I calculated the density and minimum direct gap of 10 crystals that contain aluminium with r2SCAN+D3(BJ), running GPAW, and set out the values in the table below.

| crystal | structure | density (g/cm³) | minimum direct gap (eV) |
|---|---|---|---|
| AlIn2Sb3 | P3m1 | 5.3 | 0.71 |
| Al2Ga2Se3S | P3m1 | 4.0 | 1.93 |
| AlAs | wurtzite | 3.7 | 2.33 |
| Al2SbP | P-4m2 | 3.5 | 0.98 |
| Al4As3P | Pmm2 | 3.4 | 1.76 |
| Al3As2P | I-4m2 | 3.3 | 2.18 |
| Al4Se3S | P3m1 | 3.2 | 2.73 |
| CaAl2C2 | P-3m1 | 3.1 | 2.27 |
| Al2GaP3 | Cc | 2.9 | 2.27 |
| Al2SeS | P-3m1 | 2.9 | 2.73 |

On the whole, crystals with a larger minimum direct gap have a lower density, although there are exceptions. Consider AlAs and Al3As2P. The minimum direct gap is 2.33 eV for AlAs and 2.18 eV for Al3As2P, so AlAs has the larger minimum direct gap. Its density, however, is higher: 3.7 g/cm³, as against 3.3 g/cm³.